Calculated maximum gap near the Fermi level, distance to the site's neighbours, substitution energy and change in volume per atom of antimony-doped crystals

I calculated the maximum gap near the Fermi level, distance to the site's neighbours, substitution energy and change in volume per atom of 8 antimony-doped crystals with rev-vdW-DF2 in VASP and list the results in the table below.

```
crystal   crystal structure                                                              defect  max. gap near the Fermi level (eV)  mean distance to neighbours (Å)  substitution energy (eV)  change in volume (%)
CdH2O2                P-3m1                                          Sb-doped, cell of 45 atoms                                1.37                           2.3155                       1.4                 2.843
WTeSe                 P-6m2                                          Sb-doped, cell of 24 atoms                                0.62                           2.7465                       1.8                 0.357
WMoTe4                P-6m2  Sb-doped, +1% biaxial strain in the (0001) plane, cell of 24 atoms                                0.41                           2.7711                       1.1                -1.770
PbSe                   Cmcm                                          Sb-doped, cell of 24 atoms                                0.39                           3.1673                       1.9                 0.934
GeBi2Te4                R3m                                          Sb-doped, cell of 28 atoms                                0.30                           3.1134                       0.2                -0.519
ZrSe2             CdI2 type                                          Sb-doped, cell of 27 atoms                                0.30                           2.7990                       3.9                 0.362
Sc4GeTe7              P-3m1                                          Sb-doped, cell of 36 atoms                                0.24                           2.9689                       1.1                -0.675
Bi2Te3                 R-3m                                          Sb-doped, cell of 35 atoms                                0.21                           3.0514                       0.9                -1.065
```

As a rule, though not without exceptions, the crystals with a larger maximum gap near the Fermi level are those whose distance to the site's neighbours is smaller. An exception is found for Sb-doped PbSe and Sb-doped Sc4GeTe7: the maximum gap near the Fermi level of Sb-doped PbSe is larger (0.39 eV against 0.24 eV), yet its distance to the site's neighbours is larger (3.1673 Å against 2.9689 Å).